The numbers below are calculated, not measured: band gap and ionisation energy for 13 sheets that contain chlorine, obtained with LDA in VASP. The crystal structures were relaxed beforehand with PBE+D3(BJ), not with the method used for these values.

| crystal | form | band gap (eV) | ionisation energy (eV) |
|---|---|---|---|
| CuTe2Cl | single layer | 0.9 | 5.281 |
| In2NCl | single layer | 1.0 | 5.869 |
| Bi2PICl2 | 2 layers | 1.0 | 5.328 |
| Re3Se4Cl | 2 layers | 1.0 | 6.452 |
| Ga2Te2ICl | 4 layers | 1.4 | 5.805 |
| NbS2Cl2 | 2 layers | 1.4 | 5.734 |
| NaNbCl6 | single layer | 2.2 | 7.780 |
| NaBiCl4 | 2 layers | 2.6 | 7.722 |
| BiClO | single layer | 2.7 | 7.676 |
| AlAgCl4 | 2 layers | 2.8 | 6.686 |
| CdCl2 | 4 layers | 3.3 | 8.107 |
| MgCdCl4 | single layer | 4.1 | 8.138 |
| LuYCl6 | 4 layers | 4.6 | 8.322 |

In this set, LuYCl6 has the highest ionisation energy, 8.322 eV, and CuTe2Cl the lowest, 5.281 eV. On the whole, band gap and ionisation energy rise together here. Where the band gap is larger, the ionisation energy is usually higher as well. AlAgCl4 and NaNbCl6 go against the trend. The band gap is larger for AlAgCl4 (2.8 eV versus 2.2 eV), but the ionisation energy of AlAgCl4 (6.686 eV) is lower than that of NaNbCl6 (7.780 eV).